The table lists the mean nearest-neighbour distance and density of 12 crystals that contain germanium, as calculated with MACE-MPA-0+D3(BJ) in MACE 0.3.16. Unlike the other values, the mean atomic mass is obtained from the formula alone.

<table>
<tr><th>crystal</th><th>mean nearest-neighbour distance (Å)</th><th>mean atomic mass (u)</th><th>density (g/cm³)</th></tr>
<tr><td>GeS2 (P3_221)</td><td>2.24</td><td>45.58</td><td>3.4</td></tr>
<tr><td>Mg2GeSnO6 (C2/m)</td><td>1.99</td><td>33.59</td><td>5.5</td></tr>
<tr><td>ZrGeO4 (P-4m2)</td><td>1.96</td><td>37.98</td><td>5.8</td></tr>
<tr><td>ZrTi2GeO8 (Cm)</td><td>1.93</td><td>32.30</td><td>4.4</td></tr>
<tr><td>SiGe3Sn4O16 (Pmm2)</td><td>1.90</td><td>40.70</td><td>6.3</td></tr>
<tr><td>Ga8GeSnO16 (P-1)</td><td>1.88</td><td>38.66</td><td>5.6</td></tr>
<tr><td>ZrSiGe2O8 (Pm)</td><td>1.87</td><td>32.71</td><td>5.5</td></tr>
<tr><td>Si2GeSn3N8 (Pm)</td><td>1.83</td><td>42.64</td><td>5.2</td></tr>
<tr><td>Ti2GeO6 (C222)</td><td>1.78</td><td>29.37</td><td>2.6</td></tr>
<tr><td>Si3Ge3N8 (Pm)</td><td>1.76</td><td>29.59</td><td>4.3</td></tr>
<tr><td>SiGeO4 (Pc)</td><td>1.67</td><td>27.45</td><td>3.0</td></tr>
<tr><td>Ge2CO6 (C222)</td><td>1.55</td><td>28.14</td><td>3.5</td></tr>
</table>

The largest mean nearest-neighbour distance in the table is found for GeS2 (2.24 Å), the smallest for Ge2CO6 (1.55 Å). The mean nearest-neighbour distance mostly increases along with the mean atomic mass. This does not hold for Si2GeSn3N8 and Mg2GeSnO6. The mean atomic mass of Si2GeSn3N8 is higher, 42.64 u against 33.59 u, while its mean nearest-neighbour distance is smaller, 1.83 Å against 1.99 Å.

No statement on whether these crystals can be made is implied by the calculations. Some of them have not been made and exist only on paper.